Crystals of space group Cmm2 that contain sulfur: lattice parameter b, band gap, mean nearest-neighbour distance and density

We use VASP to calculate, with PBE, the lattice parameter b, band gap, mean nearest-neighbour distance and density of 10 crystals of space group Cmm2 that contain sulfur. The table collects the results. As a rule, PBE slightly overestimates volumes, which makes the densities slightly too low.

| crystal | b (Å) | band gap (eV) | mean nearest-neighbour distance (Å) | density (g/cm³) |
|---|---|---|---|---|
| Li3NbTe2S2 | 8.58 | 1.1 | 2.4510 | 3.35 |
| MgCd3Se2S2 | 8.51 | 1.2 | 2.5479 | 4.47 |
| Zn3CdTe2S2 | 8.45 | 0.7 | 2.4975 | 4.99 |
| Zn3CdTeSe2S | 8.33 | 0.8 | 2.4779 | 5.08 |
| TaCu3Se2S2 | 8.13 | 1.7 | 2.3680 | 5.48 |
| NbCu3Se2S2 | 8.11 | 1.5 | 2.3662 | 4.70 |
| Cu2AuAsSe2S2 | 7.99 | 0.0 | 2.3619 | 5.90 |
| VCu3Se2S2 | 7.98 | 0.9 | 2.2840 | 4.53 |
| Cu3AsSe2S2 | 7.82 | 0.0 | 2.3662 | 4.95 |
| Cu2Ag2SO | 7.70 | 0.6 | 1.9897 | 5.66 |

We find the largest lattice parameter b for Li3NbTe2S2, at 8.58 Å, and the smallest lattice parameter b for Cu2Ag2SO, at 7.70 Å. Crystals with a larger mean nearest-neighbour distance mostly have a larger lattice parameter b as well. The tendency fails for Zn3CdTe2S2 against Li3NbTe2S2: the mean nearest-neighbour distance of Zn3CdTe2S2 is larger (2.4975 Å versus 2.4510 Å), and still its lattice parameter b is smaller (8.45 Å versus 8.58 Å). On average, the lattice parameter b is 7.96 Å for the 6 crystals that contain copper and 8.47 Å for the others. Down the group, the lattice parameter b goes up steadily: VCu3Se2S2 7.98 Å, NbCu3Se2S2 8.11 Å, TaCu3Se2S2 8.13 Å.